The table lists the net spin moment per atom, density of states near the Fermi level, lattice parameter a and density of 11 crystals of space group P-6m2 that contain nitrogen. I calculated all values with PBE in the unnamed plane-wave code.

| crystal | net moment per atom (μB) | DOS within 0.2 eV of the Fermi level (states/eV per atom) | a (Å) | density (g/cm³) |
|---|---|---|---|---|
| Ni2BrN | 0.000 | 1.035 | 3.08 | 6.851 |
| Sc2Ni2I3N3 | 0.131 | 0.309 | 3.85 | 5.446 |
| La2MoN2O2 | 0.162 | 0.219 | 3.52 | 6.698 |
| Sc2Ni2Br3N3 | 0.238 | 0.346 | 3.67 | 4.817 |
| Nb3CrC2N2 | 0.250 | 0.530 | 3.02 | 7.556 |
| TiPbN2 | 0.251 | 0.726 | 3.86 | 7.582 |
| Sc2Co2N3Cl3 | 0.393 | 0.794 | 3.52 | 3.877 |
| Mn2In2N3Cl3 | 0.674 | 0.156 | 3.62 | 4.749 |
| Sc2Fe2N3Cl3 | 0.688 | 0.677 | 3.56 | 3.645 |
| Y2Mn2N3Cl3 | 0.720 | 0.189 | 3.73 | 3.999 |
| La2Mn2N3Cl3 | 0.735 | 0.205 | 3.91 | 4.423 |

In this set, La2Mn2N3Cl3 has the largest net spin moment per atom and Ni2BrN the smallest net spin moment per atom, with values of 0.735 μB and 0.000 μB. The net spin moment per atom and the density tend to move in opposite directions in this set. TiPbN2 does not follow this: its net spin moment per atom is larger than that of Sc2Ni2I3N3 (0.251 μB against 0.131 μB), yet its density is higher (7.582 g/cm³ against 5.446 g/cm³). For the crystals that contain chlorine, 5 in all, the mean net spin moment per atom comes to 0.642 μB, against 0.172 μB for the remaining ones.